### Computed densities of states near the Fermi level across crystals of space group C2/m

So far, 6 crystals of space group C2/m have been calculated with rev-vdW-DF2 in VASP 6.6.1, and their densities of states near the Fermi level are listed in the table. The crystal structures used here had been relaxed beforehand with rVV10. The mean atomic mass is not a calculated result but follows from the formula.

| crystal | mean atomic mass (u) | DOS within 0.2 eV of the Fermi level (states/eV per atom) |
|---|---|---|
| Ti2MoSe6 | 73.9 | 0.646 |
| NbPtSe2S2 | 85.0 | 0.593 |
| MoSn2Se6 | 89.7 | 0.564 |
| TaPtSe2S2 | 99.7 | 0.546 |
| Zr2MoSe6 | 83.6 | 0.544 |
| PtWSe2S2 | 100.2 | 0.484 |

Among these crystals, Ti2MoSe6 has the highest density of states near the Fermi level (0.646 states/eV per atom) and PtWSe2S2 the lowest (0.484 states/eV per atom). In general, the density of states near the Fermi level is lower where the mean atomic mass is higher, with some exceptions. For MoSn2Se6 and Zr2MoSe6, things go the other way: MoSn2Se6 leads in mean atomic mass with 89.7 u against 83.6 u, but its density of states near the Fermi level is higher, at 0.564 states/eV per atom compared with 0.544 states/eV per atom.